Here are 6 cadmium vacancies in crystals that contain oxygen. The maximum shift of a host atom and maximum atomic spin moment in each row come from PBE calculations run in Quantum ESPRESSO.

\begin{tabular}{lrrrr}
\hline
crystal & crystal structure & defect & max. shift of a host atom (Å) & max. spin moment of an atom (μB) \\
\hline
Li2CdGeO4 & C222\_1 & Cd vacancy, cell of 31 atoms & 0.36 & 0.381 \\
CdO & zinc blende & Cd vacancy, cell of 31 atoms & 0.27 & 0.277 \\
Cd2SeSO8 & Pm & Cd vacancy (site 2 of 2), cell of 23 atoms & 0.24 & 0.321 \\
MgCdO2 & P3m1 & Cd vacancy, cell of 35 atoms & 0.24 & 0.320 \\
ZnCdO2 & P3m1 & Cd vacancy, cell of 35 atoms & 0.16 & 0.286 \\
Ga2CdO4 & spinel & Cd vacancy, cell of 27 atoms & 0.09 & 0.431 \\
\hline
\end{tabular}

Between the maximum shift of a host atom and the maximum atomic spin moment there is no clear pattern here. The maximum shift of a host atom ranges from 0.09 Å for the Cd vacancy in Ga2CdO4 up to 0.36 Å for the Cd vacancy in Li2CdGeO4.